Below are the gap between filled and empty levels and substitution energy of 8 point defects in crystals that contain lithium. All values come from PBEsol calculations run in Quantum ESPRESSO 7.5.

| crystal | crystal structure | defect | gap between filled and empty levels (eV) | substitution energy (eV) |
|---|---|---|---|---|
| Li3BN2 | P4_2/mnm | Ge-doped, cell of 24 atoms | 0.0 | 4.24 |
| LiZnN | half-Heusler | Cd-doped, cell of 48 atoms | 0.0 | 4.20 |
| CsLi2Cl3 | Cmcm | Zn-doped, cell of 24 atoms | 0.6 | 3.62 |
| LiAlO2 | P4_12_12 | Mg-doped, cell of 32 atoms | 0.0 | 1.89 |
| LiNbO2 | P6_3/mmc | Ca-doped, cell of 32 atoms | 0.0 | 1.42 |
| Li2ZnCdF6 | R3 | Na-doped, cell of 40 atoms | 3.8 | 0.67 |
| LiH2BrO | Cmcm | I-doped, cell of 40 atoms | 4.0 | 0.66 |
| LiIn2AgTe4 | I-4 | Na-doped, cell of 32 atoms | 0.7 | 0.44 |

With some exceptions, the crystals whose substitution energy is higher show a smaller gap between filled and empty levels. For Zn-doped CsLi2Cl3 and Ca-doped LiNbO2, things go the other way: Zn-doped CsLi2Cl3 leads in substitution energy with 3.62 eV against 1.42 eV, but its gap between filled and empty levels is larger, at 0.6 eV compared with 0.0 eV.

Here the defects carry no charge, and the energies assume exchange of atoms with the pure elements.